For 17 crystals that contain iron, we calculated the longitudinal speed of sound and Poisson's ratio. The calculations used MACE-MPA-0 and were carried out in MACE.

```
crystal      structure  longitudinal speed of sound (km/s)  Poisson's ratio
FePdB2            Imma                               5.721             0.37
Hf2FeCuO6           R3                               5.114             0.37
FeAu4             R-3m                               3.047             0.43
ZrFe6Si5Ge       P-6m2                               6.777             0.24
FeNiSi2         Pmn2_1                               7.187             0.25
Fe3NiAg2Pt6       C2/m                               4.427             0.33
Cr3Fe3Ni2N2      P-4m2                               6.980             0.29
AlFe6SnC2        Fm-3m                               6.781             0.27
NbAlFe2        Heusler                               7.372             0.27
HfCdFe2Re2          Pm                               4.342             0.33
MnFe7B4           Cmm2                               7.336             0.22
Ta4Fe4BiSb3      P-43m                               4.996             0.37
Zr2FeCuO6           R3                               6.337             0.35
Al2Fe3Mo3         R-3m                               5.585             0.38
Fe5CuRh4          P4/m                               5.171             0.38
CrFeNiCu          P4mm                               5.549             0.32
Fe2Co2NiPt        Amm2                               5.181             0.31
```

At the top of the longitudinal speed of sound scale sits NbAlFe2, with 7.372 km/s. At the bottom sits FeAu4, with 3.047 km/s. The Poisson's ratio and the longitudinal speed of sound mostly pull in opposite directions. A higher Poisson's ratio usually comes with a lower longitudinal speed of sound. The tendency does not hold for Al2Fe3Mo3 and Fe3NiAg2Pt6. Of the two, Al2Fe3Mo3 has the higher Poisson's ratio, at 0.38 compared with 0.33. But its longitudinal speed of sound of 5.585 km/s is higher than the 4.427 km/s of Fe3NiAg2Pt6.